Gap between filled and empty levels and defect formation energy of point defects in crystals that contain nitrogen

The table below lists the gap between filled and empty levels and defect formation energy of 14 point defects in crystals that contain nitrogen, calculated with PBEsol in VASP 6.6.1.

| crystal | crystal structure | defect | gap between filled and empty levels (eV) | defect formation energy (eV) |
|---|---|---|---|---|
| AlGa3In2N6 | P3m1 | N vacancy (site 1 of 6), cell of 47 atoms | 0.00 | 2.643 |
| ScAl2N3 | Cm | Al-on-Sc antisite (site 2 of 2), cell of 36 atoms | 3.55 | 0.225 |
| Zn2SiGeN4 | Pc | Ge-on-Zn antisite (site 2 of 2), cell of 32 atoms | 0.99 | 2.923 |
| Sc2AlN3 | P-3m1 | Al-on-Sc antisite, cell of 24 atoms | 0.53 | 1.873 |
| AlGa3In4N8 | Cm | In vacancy (site 1 of 4), cell of 31 atoms | 0.00 | 6.314 |
| TaNb5N6 | Pmm2 | N vacancy (site 2 of 4), cell of 23 atoms | 0.00 | 4.946 |
| V2SiS2N2 | P-6m2 | Si interstitial, cell of 29 atoms | 0.00 | 7.202 |
| ScAlN2 | P3m1 | O interstitial, cell of 37 atoms | 2.92 | -0.696 |
| YSc3AlN5 | Cm | Y-on-Sc antisite (site 1 of 3), cell of 30 atoms | 0.11 | 0.984 |
| GaIn2N3 | P3m1 | Ga vacancy (site 2 of 2), cell of 35 atoms | 0.00 | 7.000 |
| Ta4SeS3N4 | I4mm | N vacancy, cell of 23 atoms | 0.00 | 1.282 |
| InAlN2 | I-42d | Al-on-In antisite, cell of 32 atoms | 1.50 | -2.470 |
| LiH2N | I-4 | H vacancy (site 1 of 2), cell of 31 atoms | 0.53 | 2.598 |
| Sc2AlInN4 | R-3m | Sc-on-In antisite, cell of 32 atoms | 1.09 | -4.663 |

- In most cases, the crystals with the larger gap between filled and empty levels showed the lower defect formation energy.
- The trend did not hold for the Ge-on-Zn antisite in Zn2SiGeN4 compared with the N vacancy in Ta4SeS3N4. Although the Ge-on-Zn antisite in Zn2SiGeN4 had the larger gap between filled and empty levels (0.99 eV versus 0.00 eV), its defect formation energy (2.923 eV) was higher than that of the N vacancy in Ta4SeS3N4 (1.282 eV).
- The upper end of the defect formation energy range was 7.202 eV, for the Si interstitial in V2SiS2N2. The lower end was -4.663 eV, for the Sc-on-In antisite in Sc2AlInN4.
- Averaged over the 5 crystals that contain scandium, the defect formation energy was -0.455 eV. For the rest it was 3.604 eV.

Each defect was neutral, and the pure elements served as the reservoir for exchanged atoms in the energies.